Values of maximum gap near the Fermi level and change in volume per atom in silicon-doped crystals

This table covers 9 silicon-doped crystals. Their maximum gap near the Fermi level and change in volume per atom were obtained from calculations with PBE+D3(BJ) in GPAW 26.7.0.

```
crystal     crystal structure                      defect  max. gap near the Fermi level (eV)  change in volume (%)
Ga4TeSeS2                P3m1  Si-doped, cell of 32 atoms                                 0.2                 −0.47
GaSe                 P6_3/mmc  Si-doped, cell of 32 atoms                                 0.5                 −0.70
InS                  P6_3/mmc  Si-doped, cell of 32 atoms                                 0.6                 −1.50
Ga3InSe2S2               P3m1  Si-doped, cell of 32 atoms                                 0.7                 −0.28
As2S3                    C2/m  Si-doped, cell of 30 atoms                                 0.8                 −0.94
Ga4SeS3                  P3m1  Si-doped, cell of 32 atoms                                 1.1                 −0.68
Al4Se3S                  P3m1  Si-doped, cell of 32 atoms                                 1.1                 −1.42
AlAsSe2S2                 P-4  Si-doped, cell of 24 atoms                                 1.1                 −2.81
SbAsF6                     Pm  Si-doped, cell of 32 atoms                                 1.8                  0.24
```

The table shows no clear relation between the maximum gap near the Fermi level and the change in volume per atom. Of all entries, the largest change in volume per atom belongs to Si-doped SbAsF6 (0.24 %) and the smallest change in volume per atom to Si-doped AlAsSe2S2 (−2.81 %).